Below are the density and volume per atom of 13 elemental crystals. Each value was computed with PBEsol in the unnamed code.

| crystal | structure | density (g/cm³) | volume per atom (Å³) |
|---|---|---|---|
| Hf | Pm-3m | 12.6 | 23.52 |
| Tl | P6_3/mmc | 11.9 | 28.43 |
| Tl | Pm-3n | 11.7 | 29.05 |
| Lu | P6/mmm | 10.6 | 27.36 |
| Cu | R-3m | 9.3 | 11.32 |
| Te | P6/mmm | 7.7 | 27.46 |
| Sb | I4/mmm | 7.7 | 26.32 |
| In | Pm-3m | 7.0 | 27.39 |
| Ge | P6/mmm | 6.6 | 18.36 |
| Si | Ia-3 | 2.6 | 17.98 |
| Cl | Cmce | 2.2 | 26.93 |
| Cl | diamond | 1.9 | 31.48 |
| Cs | Pm-3m | 1.9 | 119.28 |

Sorted by density, the crystals show no systematic order in volume per atom. Density is the mean atomic mass divided by the volume per atom. With the mass in u and the volume in Å³, multiplying the quotient by 1.6605 gives the density in g/cm³. Of the crystals listed, Cs has the largest volume per atom, 119.28 Å³, and Cu has the smallest, 11.32 Å³.